Values of net spin moment per atom and density of states near the Fermi level were calculated for 13 crystals of space group P4/mmm using PBEsol in FLEUR MaX-R8.1 and are tabulated here. Geometries come from a prior relaxation with PBE.

```
crystal    net moment per atom (μB)  DOS within 0.2 eV of the Fermi level (states/eV per atom)
Fe2Co2N                        1.56                                                        0.9
FeNi                           1.62                                                        0.6
K2FeAuH6                       0.22                                                        0.5
Mn6GeSn                        1.58                                                        1.1
MnFePd6                        1.09                                                        0.8
La2AlRuO6                      0.00                                                        0.4
Mn6GaGe                        1.33                                                        1.2
Mn6AlGe                        1.26                                                        1.2
FePt                           1.65                                                        0.7
FePd                           1.66                                                        0.7
Fe3Co2Ni                       2.10                                                        1.1
Ba2MnNiO6                      0.40                                                        0.9
Fe2PdPt                        1.65                                                        0.7
```

In this set, the density of states near the Fermi level does not follow the net spin moment per atom in any clear way.